Films with (100) faces and their calculated band gap, ionisation energy and electron affinity

For 10 films with (100) faces, the band gap, ionisation energy and electron affinity were computed at the HSE03 level with VASP. The results are collected in the table. Prior to these calculations, all structures were relaxed using r2SCAN.

```
crystal,crystal structure,film,band gap (eV),ionisation energy (eV),electron affinity (eV)
Zn2AgBO4(100),I-42m,7.1 Å,1.859,7.210,5.350
ZrHfTi2O8(100),Imm2,10.1 Å,2.997,7.934,4.937
Al2Ga3As5(100),I-4m2,6.0 Å,0.735,5.483,4.747
Ga3Sb2As(100),I-4m2,6.3 Å,0.414,4.906,4.492
Cd5Te4Se(100),I-4m2,9.1 Å,1.906,5.722,3.816
GaIn2SbAs2(100),Imm2,8.6 Å,1.438,5.130,3.693
In5Sb3P2(100),Imm2,8.9 Å,1.435,5.114,3.679
Sn4PbSe5(100),I4/mmm,8.5 Å,1.126,4.711,3.584
Sc5InN6(100),C2/m,14.3 Å,0.988,3.766,2.777
Sc3InN4(100),I4/mmm,9.0 Å,2.152,4.384,2.232
```

Where the electron affinity is larger, the ionisation energy is, as a rule, higher too. Against this trend, the ionisation energy of Ga3Sb2As(100) (4.906 eV) is lower than that of GaIn2SbAs2(100) (5.130 eV), even though the electron affinity of Ga3Sb2As(100) (4.492 eV) is larger than that of GaIn2SbAs2(100) (3.693 eV). The 4 crystals that contain indium have a mean electron affinity of 3.095 eV, the others one of 4.488 eV. Of all entries, the electron affinity is largest for Zn2AgBO4(100) (5.350 eV) and smallest for Sc3InN4(100) (2.232 eV).